We calculated the minimum optical phonon frequency, degree of spin polarisation near the Fermi level, maximum zone-centre phonon frequency without LO shift and mean nearest-neighbour distance for 9 crystals of three elements using PBEsol in the unnamed plane-wave code, and the results are gathered in the table.

```json
[
  {"crystal": "VBO3", "structure": "R-3c", "min. optical phonon at Γ (cm⁻¹)": 250, "degree of spin polarisation (%)": 100, "max. phonon at Γ, no LO shift (cm⁻¹)": 1185.9, "mean nearest-neighbour distance (Å)": 1.508},
  {"crystal": "GaCo3Ge2", "structure": "P6/mmm", "min. optical phonon at Γ (cm⁻¹)": 126, "degree of spin polarisation (%)": 40, "max. phonon at Γ, no LO shift (cm⁻¹)": 346.7, "mean nearest-neighbour distance (Å)": 2.390},
  {"crystal": "Fe2IrSn", "structure": "F-43m", "min. optical phonon at Γ (cm⁻¹)": 168, "degree of spin polarisation (%)": 10, "max. phonon at Γ, no LO shift (cm⁻¹)": 218.7, "mean nearest-neighbour distance (Å)": 2.637},
  {"crystal": "MnRu2Ge", "structure": "Heusler", "min. optical phonon at Γ (cm⁻¹)": 196, "degree of spin polarisation (%)": 94, "max. phonon at Γ, no LO shift (cm⁻¹)": 254.2, "mean nearest-neighbour distance (Å)": 2.567},
  {"crystal": "Mn3AlCo4", "structure": "Im-3m", "min. optical phonon at Γ (cm⁻¹)": 169, "degree of spin polarisation (%)": 86, "max. phonon at Γ, no LO shift (cm⁻¹)": 387.2, "mean nearest-neighbour distance (Å)": 2.433},
  {"crystal": "V2MnFe", "structure": "P4/mmm", "min. optical phonon at Γ (cm⁻¹)": 179, "degree of spin polarisation (%)": 46, "max. phonon at Γ, no LO shift (cm⁻¹)": 344.2, "mean nearest-neighbour distance (Å)": 2.451},
  {"crystal": "MnRh2Ge", "structure": "Heusler", "min. optical phonon at Γ (cm⁻¹)": 164, "degree of spin polarisation (%)": 8, "max. phonon at Γ, no LO shift (cm⁻¹)": 247.2, "mean nearest-neighbour distance (Å)": 2.595},
  {"crystal": "ThMn2Si2", "structure": "I4/mmm", "min. optical phonon at Γ (cm⁻¹)": 141, "degree of spin polarisation (%)": 16, "max. phonon at Γ, no LO shift (cm⁻¹)": 388.0, "mean nearest-neighbour distance (Å)": 2.499},
  {"crystal": "Mn3Ge2Sn", "structure": "P6/mmm", "min. optical phonon at Γ (cm⁻¹)": 96, "degree of spin polarisation (%)": 14, "max. phonon at Γ, no LO shift (cm⁻¹)": 317.3, "mean nearest-neighbour distance (Å)": 2.493}
]
```

The highest degree of spin polarisation near the Fermi level in the table belongs to VBO3, at 100 %. At the other end, MnRh2Ge has the lowest degree of spin polarisation near the Fermi level, at 8 %. Looking down the table, you will see that a higher minimum optical phonon frequency mostly comes with a higher degree of spin polarisation near the Fermi level, although not in every case. GaCo3Ge2 runs against this trend. Its degree of spin polarisation near the Fermi level is higher than that of Fe2IrSn (40 % against 10 %), yet its minimum optical phonon frequency is lower (126 cm⁻¹ against 168 cm⁻¹).